Below you will find 8 crystals of the CsCl type. Their mean nearest-neighbour distance and elastic constant C44 were calculated with MACE-MPA-0, and MACE 0.3.16 was the program used.

```
crystal,mean nearest-neighbour distance (Å),C44 (GPa)
CaHg,3.294,20
InSn,3.287,11
LuHg,3.158,40
ZrOs,2.849,98
TiAu,2.832,71
InRh,2.804,75
TiNi,2.612,46
FeRu,2.567,173
```

A quick scan shows that the mean nearest-neighbour distance ranges from 2.567 Å for FeRu up to 3.294 Å for CaHg. Next, compare mean nearest-neighbour distance and elastic constant C44. In this table, a larger mean nearest-neighbour distance usually goes along with a lower elastic constant C44. Not every pair follows it. Compare ZrOs and TiNi: the mean nearest-neighbour distance of ZrOs is 2.849 Å, that of TiNi is 2.612 Å, but for the elastic constant C44 we find 98 GPa for ZrOs and 46 GPa for TiNi, so the elastic constant C44 of ZrOs is higher.